**Table: maximum gap near the Fermi level and substitution energy of arsenic-doped crystals**

The table lists maximum gap near the Fermi level and substitution energy for 8 arsenic-doped crystals. All values were calculated with PBE in Quantum ESPRESSO 7.5.

| crystal | crystal structure | defect | max. gap near the Fermi level (eV) | substitution energy (eV) |
|---|---|---|---|---|
| RuSi | P2_13 | As-doped, cell of 32 atoms | 0.3 | 1.41 |
| Si5Ge | P-3m1 | As-doped, cell of 48 atoms | 0.3 | 0.45 |
| Si3Ge | R3m | As-doped, cell of 28 atoms | 0.5 | 0.44 |
| Ga2InP3 | Cm | As-doped, −3.6% biaxial strain in the (11-20) plane, cell of 24 atoms | 0.7 | 0.20 |
| GaN | zinc blende | As-doped, cell of 54 atoms | 0.9 | 3.07 |
| Ge4Se3S | – | As-doped, sheet, cell of 32 atoms | 0.9 | 1.47 |
| ZnS | P6_3mc | As-doped, cell of 36 atoms | 1.6 | 2.49 |
| Li5CuSO2 | P4/mmm | As-doped, cell of 36 atoms | 1.8 | 3.13 |

The substitution energy ranges from 0.20 eV for As-doped Ga2InP3 to 3.13 eV for As-doped Li5CuSO2. Compare maximum gap near the Fermi level and substitution energy. In most cases, the crystal with the larger maximum gap near the Fermi level also has the higher substitution energy.

Compare As-doped Ga2InP3 with As-doped RuSi. As-doped Ga2InP3 has the larger maximum gap near the Fermi level: 0.7 eV against 0.3 eV. Its substitution energy is lower, though: 0.20 eV against 1.41 eV. Consider the 3 crystals that contain silicon. On average their substitution energy is 0.77 eV. The remaining crystals average 2.07 eV.

The defects are neutral. Their energies are for atoms exchanged with the pure elements.